On the change in volume per atom, substitution energy and distance to the site's neighbours of point defects in crystals that contain arsenic

The following table gives the change in volume per atom, substitution energy and distance to the site's neighbours of 12 point defects in crystals that contain arsenic. Every value in it was calculated with MACE-MPA-0 in MACE 0.3.16.

```
crystal,crystal structure,defect,change in volume (%),substitution energy (eV),mean distance to neighbours (Å)
Al3Ga4BAs4N4,P3m1,"Se-doped, cell of 32 atoms",0.7,-0.367,2.435
Ga3AsP2,P3m1,"Fe-doped, cell of 24 atoms",-1.0,1.496,2.320
FeReAs,P-62m,"Ge-doped, cell of 27 atoms",-0.2,-0.289,2.334
CrNiAs,P-62m,"Ga-doped, cell of 27 atoms",-0.3,0.285,2.452
Al2SbAs,P3m1,"Sn-doped, cell of 36 atoms",1.8,1.418,2.685
NbMoAs2,P-3m1,"Ge-doped, cell of 32 atoms",0.1,0.339,2.626
CdAs2,I4_122,"In-doped, cell of 24 atoms",0.3,0.131,2.776
Al2InAsP2,P3m1,"O-doped, cell of 24 atoms",-3.6,-1.929,2.259
AlIn5As4P2,Pm,"Te-doped, cell of 24 atoms",1.4,0.237,2.860
GaIn3As4,P-43m,"Sn-doped, cell of 32 atoms",1.6,0.872,2.699
NbAs,I4_1md,"Hf-doped, cell of 36 atoms",0.7,-0.493,2.656
Cu2AuAsS4,P-42m,"Mg-doped, cell of 32 atoms",0.8,-2.686,2.457
```

Where the distance to the site's neighbours is larger, the change in volume per atom is mostly larger as well. I would point to In-doped CdAs2 and Mg-doped Cu2AuAsS4 as a case that goes against this. Although In-doped CdAs2 has the larger distance to the site's neighbours (2.776 Å, compared with 2.457 Å), its change in volume per atom (0.3 %) is smaller than that of Mg-doped Cu2AuAsS4 (0.8 %). Another exception I want to point out is Ge-doped NbMoAs2 against Se-doped Al3Ga4BAs4N4: Ge-doped NbMoAs2 has the larger distance to the site's neighbours (2.626 Å versus 2.435 Å), but its change in volume per atom of 0.1 % is smaller than the 0.7 % of Se-doped Al3Ga4BAs4N4. If we sort the table by change in volume per atom, O-doped Al2InAsP2 comes at one end with −3.6 % and Sn-doped Al2SbAs at the other with 1.8 %. I treat all defects as neutral, with energies referred to atoms exchanged with the pure elements.